## Calculated lattice parameter c and volume per atom for crystals of space group Pmc2_1 that contain silicon

Here we list lattice parameter c and volume per atom for 11 crystals of space group Pmc2_1 that contain silicon. The calculations used LDA and were run in VASP.

| crystal | c (Å) | volume per atom (Å³) |
|---|---|---|
| VPt2Si3 | 5.376 | 13.921 |
| NiIrSiGe | 5.371 | 13.465 |
| CoNi3Si2 | 4.912 | 10.303 |
| Ni2SiGe | 5.138 | 12.192 |
| HfTiSi2 | 6.632 | 15.343 |
| NiPdSiGe | 5.379 | 13.565 |
| HfTi3Si4 | 6.526 | 14.816 |
| Mn2CoIrSi2 | 5.654 | 11.963 |
| ZrPt2Si3 | 5.463 | 15.795 |
| SiGeSn2N4 | 4.966 | 12.885 |
| Pt2MoSi3 | 5.448 | 14.390 |

HfTiSi2 has the largest lattice parameter c in the table, 6.632 Å. CoNi3Si2 has the smallest lattice parameter c, 4.912 Å. The table shows a trend. Where the lattice parameter c is larger, the volume per atom is mostly larger. Mn2CoIrSi2 is an exception. Its lattice parameter c is larger than that of VPt2Si3 (5.654 Å against 5.376 Å). Yet its volume per atom is smaller: 11.963 Å³ against 13.921 Å³.